### Calculated maximum gap near the Fermi level and defect formation energy for point defects in crystals that contain sulfur

The values in this table were calculated, not taken from elsewhere: maximum gap near the Fermi level and defect formation energy for 6 point defects in crystals that contain sulfur, from PBEsol runs in GPAW.

| crystal | crystal structure | defect | max. gap near the Fermi level (eV) | defect formation energy (eV) |
|---|---|---|---|---|
| Li2S | antifluorite | S vacancy, cell of 47 atoms | 1.8 | 4.7 |
| MgZn2S3 | R3m | S vacancy (next to 4 Zn), cell of 23 atoms | 1.7 | 3.8 |
| Zn3CdS4 | P3m1 | S vacancy (site 1 of 4), cell of 31 atoms | 1.4 | 3.9 |
| CdZnS2 | P-4m2 | Cd-on-Zn antisite, cell of 32 atoms | 1.3 | 0.3 |
| Zn3SeS2 | R3m | Se vacancy, cell of 23 atoms | 1.3 | 3.4 |
| PtS | P4_2/mmc | S-on-Pt antisite, −1% biaxial strain in the (001) plane, cell of 32 atoms | 0.5 | 2.2 |

There was a general tendency for a larger maximum gap near the Fermi level to go with a higher defect formation energy. This did not hold for the S vacancy in MgZn2S3 compared with the S vacancy in Zn3CdS4. With a larger maximum gap near the Fermi level of 1.7 eV against 1.4 eV, the S vacancy in MgZn2S3 still had a lower defect formation energy, 3.8 eV against 3.9 eV. The smallest maximum gap near the Fermi level belonged to the S-on-Pt antisite in PtS (0.5 eV) and the largest maximum gap near the Fermi level to the S vacancy in Li2S (1.8 eV). These were neutral defects, and the energies assumed atoms exchanged with the pure elements.